Below are 7 crystals that contain niobium with their elastic constant C33, elastic constant C13, formation energy and shear modulus. All values are calculated: PET-MAD-S 1.6, run in UPET 0.3.1.

```
crystal             C33 (GPa)  C13 (GPa)  formation energy (eV/atom)  shear modulus (GPa)
TaNb2VN4 (P3m1)         723.4        112                      -1.337               219.33
TiNb2MoN4 (P-6m2)       634.6        122                      -1.146               200.39
TaNb3WC5 (R3m)          387.4        206                      -0.526               133.52
Ta2NbC3 (P-3m1)         349.3        183                      -0.724               132.87
Sc2Nb2Al3 (P6/mmm)      207.5         60                      -0.408                71.31
NbAlPtRu (P4mm)         283.2        166                      -0.695                65.44
NbCuPtRu (P4mm)         331.3        128                      -0.353                45.52
```

A higher elastic constant C33 tends to go with a higher shear modulus, though not in every case. NbCuPtRu and Sc2Nb2Al3 go against this. NbCuPtRu has the higher elastic constant C33 (331.3 GPa against 207.5 GPa), yet its shear modulus is lower: 45.52 GPa against 71.31 GPa. The shear modulus ranges from 45.52 GPa for NbCuPtRu to 219.33 GPa for TaNb2VN4. 3 crystals contain tantalum. Their shear modulus averages 161.91 GPa, against 95.66 GPa for the remaining ones.